The following table gives calculated values of elastic constant C12 and elastic constant C11 for 6 crystals that contain caesium. The calculations were carried out in GPAW at the r2SCAN level. No calculation was needed for the mean atomic mass, which is obtained directly from the chemical formula.

| crystal | C12 (GPa) | mean atomic mass (u) | C11 (GPa) |
|---|---|---|---|
| Cs2PtI6 (Fm-3m) | 7.8 | 135.8 | 15.6 |
| CsLiBr2 (P4/nmm) | 22.4 | 74.9 | 26.2 |
| Cs2IBr (Heusler) | 7.0 | 118.2 | 26.3 |
| CsKMgS2 (P-4m2) | 38.9 | 52.1 | 32.1 |
| Cs2NaInCl6 (Fm-3m) | 12.4 | 61.6 | 45.5 |
| CsHgCl3 (cubic perovskite) | 23.3 | 88.0 | 56.9 |

Crystals with a higher mean atomic mass tend to have a lower elastic constant C12, although the trend is not strict. Not all crystals follow the trend, as CsHgCl3 and Cs2NaInCl6 show. The mean atomic mass is higher for CsHgCl3 (88.0 u versus 61.6 u), but the elastic constant C12 of CsHgCl3, 23.3 GPa, is higher than that of Cs2NaInCl6, 12.4 GPa. The calculated elastic constant C12 reaches its largest value for CsKMgS2, namely 38.9 GPa, and its smallest for Cs2IBr, namely 7.0 GPa.